## Table of volume per atom and minimum direct gap, crystals of four elements

Calculated values of volume per atom and minimum direct gap follow for 8 crystals of four elements. Method: PBE0+SOC. Program: unnamed code.

```
crystal     structure  volume per atom (Å³)  minimum direct gap (eV)
AlGaIn2Sb4        R3m                31.929                     0.76
AlGaIn2P4         R3m                22.933                     2.42
Zn3Cd2SeS4      I-4m2                22.564                     2.86
Mg2Zn3SeS4      I-4m2                21.610                     4.09
Zn3Be2SeS4      I-4m2                18.132                     4.50
TiZn2PbO6          R3                11.141                     4.26
ZrTiZn2O6          R3                10.902                     5.79
TiZn2GeO6          R3                 9.815                     5.56
```

Sorting by volume per atom roughly reverses the order by minimum direct gap. A larger volume per atom mostly means a smaller minimum direct gap. Compare Zn3Be2SeS4 and TiZn2PbO6. Volume per atom: 18.132 Å³ and 11.141 Å³. Minimum direct gap: 4.50 eV and 4.26 eV. So Zn3Be2SeS4 has the larger volume per atom but the larger minimum direct gap. Some of these crystals exist only on paper. Calculations like these do not show which ones can be made.